The table lists the lattice parameter a and lattice parameter b of 7 crystals of space group Pmn2_1 that contain phosphorus, as calculated with PBE+D3(BJ) in GPAW 26.7.0.

| crystal | a (Å) | b (Å) |
|---|---|---|
| Al2AsP | 3.9333 | 7.87 |
| AlInP2 | 3.9988 | 8.02 |
| GaInP2 | 4.0099 | 8.06 |
| ZrPbPBr | 3.5581 | 9.04 |
| Bi2PICl2 | 4.1508 | 10.83 |
| Ga2AsP | 3.9572 | 7.92 |
| In2PBr | 3.8428 | 11.09 |

The largest lattice parameter a in the table is found for Bi2PICl2 (4.1508 Å), the smallest for ZrPbPBr (3.5581 Å). Sorting by the lattice parameter b does not bring the lattice parameter a into any recognisable order.